The table below collects the minimum direct gaps for 10 crystals of three elements, computed with r2SCANh in VASP 6.6.1. Just so it's clear where the structures come from, they had been relaxed with PBEsol beforehand, not with the method used for these values. Unlike the other columns, the mean atomic mass follows from the formula alone.

```
crystal   structure  minimum direct gap (eV)  mean atomic mass (u)
GaB2P3         Imm2                    1.530                 30.71
Zr3TiO8        C222                    4.286                 37.46
K6Br3N        Fm-3m                    0.501                 48.83
Cd2GeO4       I-42d                    2.428                 51.64
ZrHfO4           Pc                    5.259                 55.62
BiFeO3          R3c                    3.039                 62.56
K6I3N         Fm-3m                    0.652                 62.93
BeCd2Se3       P3m1                    2.090                 78.46
SrHgO2         R-3m                    4.013                 80.05
SrCd2As2      P-3m1                    1.243                 92.46
```

If we look down the minimum direct gap column, ZrHfO4 has the largest minimum direct gap, 5.259 eV, while K6Br3N has the smallest minimum direct gap, 0.501 eV. As for mean atomic mass and minimum direct gap, I can't see a clear link between them in these numbers.

If we take just the 5 crystals that contain oxygen, their minimum direct gap averages 3.805 eV, against 1.203 eV for the other crystals. Similar mean atomic mass doesn't mean similar minimum direct gap, as BiFeO3 (62.56 u) and K6I3N (62.93 u) show with a minimum direct gap of 3.039 eV and 0.652 eV respectively.